# Computed substitution energy and change in volume per atom for silver-doped crystals that contain aluminium

This report covers 13 silver-doped crystals that contain aluminium. Their substitution energy and change in volume per atom were obtained from PET-OMat-S calculations carried out in UPET and are given in the following table.

```
crystal,crystal structure,defect,substitution energy (eV),change in volume (%)
Al5Cd2,I4/mmm,"Ag-doped, cell of 35 atoms",-0.329,-1.0
Al4CuIr,R-3m,"Ag-doped, cell of 24 atoms",2.003,1.2
Al3CuPt,P3m1,"Ag-doped, +2% biaxial strain in the (0001) plane, cell of 45 atoms",2.697,0.2
Al2CdSO3,R-3m,"Ag-doped, cell of 28 atoms",1.797,-0.3
ZnAl,WC type,"Ag-doped, cell of 36 atoms",-0.072,0.1
Al4CuPt,I422,"Ag-doped, cell of 24 atoms",2.467,1.1
Al3NiCu,P3m1,"Ag-doped, cell of 30 atoms",1.946,2.4
Al2Pt,I4/mmm,"Ag-doped, +1% biaxial strain in the (001) plane, cell of 24 atoms",2.479,0.6
MnAl2FeRh4,P4/mmm,"Ag-doped, cell of 32 atoms",1.555,0.9
NbAl2Ru,I-4m2,"Ag-doped, cell of 32 atoms",1.309,1.4
AlCu,R-3m,"Ag-doped, cell of 32 atoms",0.335,1.6
Li3MgAl4,P-4m2,"Ag-doped, cell of 32 atoms",-0.123,0.7
AlPt,P2_13,"Ag-doped, cell of 32 atoms",1.683,0.7
```

The substitution energy ranges from −0.329 eV for Ag-doped Al5Cd2 to 2.697 eV for Ag-doped Al3CuPt. The values of substitution energy and change in volume per atom do not appear to be related in any systematic way here. A distinction can be drawn between the 4 crystals that contain platinum, with a mean substitution energy of 2.332 eV, and the rest, with 0.936 eV. The defects are neutral, and their energies refer to atoms exchanged with the pure elements.